# Band gap and effective hole mass of sheets that contain selenium

This table lists the band gap and effective hole mass of 13 sheets that contain selenium. We calculate all values with LDA in VASP. A prior relaxation with PBE+D3(BJ) provides the crystal structures for these calculations.

```
crystal           form  band gap (eV)  hole mass (mₑ)
W3Se2S4   single layer            1.8             0.5
MoSe2         2 layers            1.0             1.3
HfPtSe3S      2 layers            0.4             0.5
GaTlTeSe      2 layers            0.6             1.3
As2Se3        2 layers            1.0             0.4
GaInSeS       3 layers            0.8             2.0
GaSe          3 layers            1.0             1.6
WMoSe3S   single layer            1.5             0.6
W2SeS3    single layer            1.8             0.4
As4Se3S3      2 layers            0.8             0.4
InSe      single layer            1.5             3.7
InBiSe3       3 layers            0.5             0.5
ZrSnSe3S  single layer            0.7             0.3
```

The table's largest effective hole mass belongs to InSe (3.7 mₑ), its smallest to ZrSnSe3S (0.3 mₑ). Knowing the effective hole mass of a crystal here tells little about its band gap. The 3 crystals that contain indium have a mean effective hole mass of 2.1 mₑ. The others average 0.7 mₑ.